The mean nearest-neighbour distance and density given here for 12 crystals of space group Pmmn are results of SevenNet-0 calculations carried out with SevenNet. Unlike the other values, the mean atomic mass is obtained from the formula alone.

| crystal | mean atomic mass (u) | mean nearest-neighbour distance (Å) | density (g/cm³) |
|---|---|---|---|
| Mg2SeS | 39.91 | 2.6375 | 3.414 |
| ZrTiN2 | 41.78 | 2.1789 | 6.291 |
| ScInN2 | 46.95 | 2.2708 | 6.364 |
| HfTiO4 | 48.39 | 1.9876 | 7.507 |
| ZrNbN2 | 53.04 | 2.2560 | 7.594 |
| Hf2GeSnO8 | 56.36 | 1.9958 | 7.815 |
| ScTaC2 | 62.48 | 2.2360 | 8.652 |
| FeNi3 | 57.98 | 2.4814 | 8.775 |
| Cu3Sn | 77.34 | 2.6365 | 8.877 |
| ZrHfN2 | 74.43 | 2.2734 | 10.305 |
| OsB2 | 70.62 | 1.9425 | 12.515 |
| PtRu5 | 116.74 | 2.6173 | 13.544 |

For these crystals, the mean nearest-neighbour distance shows no clear dependence on the mean atomic mass.